Below are the calculated distance to the site's neighbours and maximum atomic spin moment of 7 point defects in crystals that contain gallium. All values come from PBEsol calculations in Quantum ESPRESSO 7.5.

```
crystal,crystal structure,defect,mean distance to neighbours (Å),max. spin moment of an atom (μB)
ScAlGa2N4,P-42m,25% C,2.0320,0.422
ScGa2InO6,R3,12.5% Zn,2.0880,0.113
Al3Ga2InN6,P3m1,"Fe-doped, cell of 36 atoms",1.9598,3.413
Ga3InO6,Cm,16.7% N,1.9135,0.590
GaInCu2O4,P-3m1,"Hg-doped, cell of 32 atoms",2.2768,0.081
Ga2O3,R-3c,25% Cd,2.2466,0.173
AlGa5N6,R3,10% Fe,1.9584,3.429
```

Among these crystals, the maximum atomic spin moment is largest for AlGa5N6 with 10% Fe, at 3.429 μB, and smallest for Hg-doped GaInCu2O4, at 0.081 μB. As a tendency, the distance to the site's neighbours is smaller for the crystals with a larger maximum atomic spin moment. The tendency fails for Fe-doped Al3Ga2InN6 and Ga3InO6 with 16.7% N. Although Fe-doped Al3Ga2InN6 has the larger maximum atomic spin moment, 3.413 μB against 0.590 μB, its distance to the site's neighbours of 1.9598 Å is larger than the 1.9135 Å of Ga3InO6 with 16.7% N. The mean maximum atomic spin moment is 0.239 μB for the 4 crystals that contain oxygen and 2.421 μB for all others.